We calculate the degrees of spin polarisation near the Fermi level of 17 crystals of four elements with LDA, using SIESTA 5.4.2, and collect the values in the table below. The crystal structures come from a prior relaxation with PBE+D3(BJ). The formula alone fixes the mean atomic mass, so this column is not a calculated result.

```
crystal       structure  degree of spin polarisation (%)  mean atomic mass (u)
VMn2SbTe5          P3m1                               47                102.29
Hf2VSe2S4            Cm                               80                 77.12
VWTeS3             P3m1                               29                 76.43
ReMoSeS3           P3m1                                7                 76.22
VWSe2S2           P-6m2                                6                 76.14
VWSe2S2            P3m1                               32                 76.14
CrWAs2Cl2         P-6m2                                9                 76.10
VSnSe3S            P3m1                               69                 73.10
ZrVSe3S            P3m1                               55                 68.52
VSnSe2S2           P3m1                               73                 65.29
V2TeSeS2           P3m1                                0                 62.10
Sr2CoBr2O2       I4/mmm                               89                 60.85
Sr2FeBr2O2       I4/mmm                               80                 60.41
Ti2VSe4S2          P3m1                                9                 58.52
Co3Ni2Si3Ge2       Cmmm                               10                 52.37
Mg2CuHgO4           R3m                               82                 47.09
NaTiWO4            P3m1                               27                 45.53
```

Sr2CoBr2O2 has the highest degree of spin polarisation near the Fermi level in the table, at 89 %, and V2TeSeS2 the lowest, at 0 %. In this table, the mean atomic mass and the degree of spin polarisation near the Fermi level show no clear relation. Among the 4 crystals that contain oxygen, the mean degree of spin polarisation near the Fermi level is 70 %, against 33 % for all other entries. A close match in mean atomic mass (77.12 u for Hf2VSe2S4, 76.14 u for VWSe2S2 (P-6m2)) comes with a clear difference in degree of spin polarisation near the Fermi level (80 % for Hf2VSe2S4, 6 % for VWSe2S2 (P-6m2)).